### Computed density and lattice parameter a for crystals of space group P-43m

This table lists 17 crystals of space group P-43m. For each one it gives the density and lattice parameter a. All values were calculated with PBE+D3 in GPAW 26.7.0.

```
crystal   density (g/cm³)  a (Å)
Zn3HgS4              5.21   5.51
CdHg3Te4             7.29   6.53
Ga3InN4              6.14   4.68
Al3InAs4             4.22   5.80
Ga3AlN4              5.22   4.53
Ga4As3N              5.36   5.43
AlIn3N4              6.24   4.85
Ga3InP4              4.21   5.61
Ga4AsN3              5.69   4.87
GaIn3As4             5.42   6.03
Cd3HgTe4             6.30   6.51
ZnHg3S4              6.85   5.78
Zn4SeS3              4.48   5.45
Cd4SeS3              5.03   5.91
Cd4Se3S              5.43   6.03
Ga3InSb4             5.47   6.27
Ga3InAs4             5.23   5.83
```

The density doesn't tell you much about the lattice parameter a here. They aren't related in any clear way.